# Results for crystals of space group Imm2: minimum direct gap, density and mean nearest-neighbour distance

The table lists minimum direct gap, density and mean nearest-neighbour distance for 14 crystals of space group Imm2, calculated with PBE in VASP. Mean atomic masses are listed for reference. They follow from the formula alone.

| crystal | minimum direct gap (eV) | density (g/cm³) | mean atomic mass (u) | mean nearest-neighbour distance (Å) |
|---|---|---|---|---|
| Zr2SiGeO8 | 2.2 | 5.16 | 34.3 | 1.88 |
| LuYAl2O6 | 4.5 | 6.70 | 41.4 | 1.96 |
| Zr3Ge3N8 | 1.1 | 5.72 | 43.1 | 1.98 |
| MgZn2O3 | 1.4 | 4.57 | 33.8 | 1.99 |
| BaCaTi2O6 | 2.5 | 4.76 | 36.9 | 2.02 |
| Ti2Pb4Sb2O13 | 2.0 | 7.77 | 65.5 | 2.06 |
| BaCaSn2O6 | 1.5 | 6.09 | 51.1 | 2.18 |
| Si2Ge | 1.1 | 3.33 | 42.9 | 2.39 |
| Zn3Se2S | 1.3 | 4.77 | 64.4 | 2.40 |
| Zn4CdSe4S | 1.1 | 4.99 | 72.2 | 2.45 |
| HfPtSe2S2 | 0.5 | 7.17 | 99.3 | 2.48 |
| HfTi2Ni3Sn3 | 0.6 | 8.23 | 89.6 | 2.57 |
| Cd5TeSeS3 | 0.5 | 5.01 | 86.5 | 2.62 |
| Sr6SiGeO2 | 0.2 | 4.17 | 65.8 | 2.69 |

LuYAl2O6 tops the table in minimum direct gap with 4.5 eV, while Sr6SiGeO2 comes last with 0.2 eV. Crystals with a larger minimum direct gap mostly have a smaller mean nearest-neighbour distance. Compare BaCaSn2O6 with Zr3Ge3N8. With 1.5 eV, BaCaSn2O6 has a larger minimum direct gap than Zr3Ge3N8 (1.1 eV), and still its mean nearest-neighbour distance of 2.18 Å is larger than that of Zr3Ge3N8, which is 1.98 Å. Averaged over the 7 crystals that contain oxygen, the minimum direct gap is 2.0 eV, against 0.9 eV for the rest.